We ran r2SCAN calculations in the unnamed code for 9 point defects in crystals that contain mercury and report their substitution energy and change in volume per atom in the following table.

<table>
<tr><th>crystal</th><th>crystal structure</th><th>defect</th><th>substitution energy (eV)</th><th>change in volume (%)</th></tr>
<tr><td>Hg4TeSe3</td><td>P3m1</td><td>Bi-doped, cell of 32 atoms</td><td>0.78</td><td>2.147</td></tr>
<tr><td>HgZnTe2</td><td>R3m</td><td>Ga-doped, cell of 28 atoms</td><td>1.09</td><td>1.441</td></tr>
<tr><td>ZnCd2Hg3Te3S3</td><td>Cm</td><td>P-doped, cell of 36 atoms</td><td>1.30</td><td>-0.415</td></tr>
<tr><td>Ag5HgSn2</td><td>Pm</td><td>In-doped, cell of 32 atoms</td><td>-0.40</td><td>-0.425</td></tr>
<tr><td>KHgAs</td><td>P6_3/mmc</td><td>Ga-doped, cell of 24 atoms</td><td>0.18</td><td>-0.432</td></tr>
<tr><td>HgSe</td><td>zinc blende</td><td>P-doped, cell of 54 atoms</td><td>1.29</td><td>-0.716</td></tr>
<tr><td>HgS</td><td>zinc blende</td><td>Pt-doped, cell of 32 atoms</td><td>1.46</td><td>-1.370</td></tr>
<tr><td>HgTe</td><td>zinc blende</td><td>Cu-doped, cell of 32 atoms</td><td>0.36</td><td>-2.522</td></tr>
<tr><td>CdHgTeS</td><td>R3m</td><td>Cu-doped, cell of 28 atoms</td><td>1.03</td><td>-2.713</td></tr>
</table>

Bi-doped Hg4TeSe3 has the largest change in volume per atom in the table, 2.147 %, and Cu-doped CdHgTeS the smallest, -2.713 %. The change in volume per atom does not follow the substitution energy in any clear way in this set. For the defect energies, the defects are taken as neutral and the atoms are exchanged with the pure elements.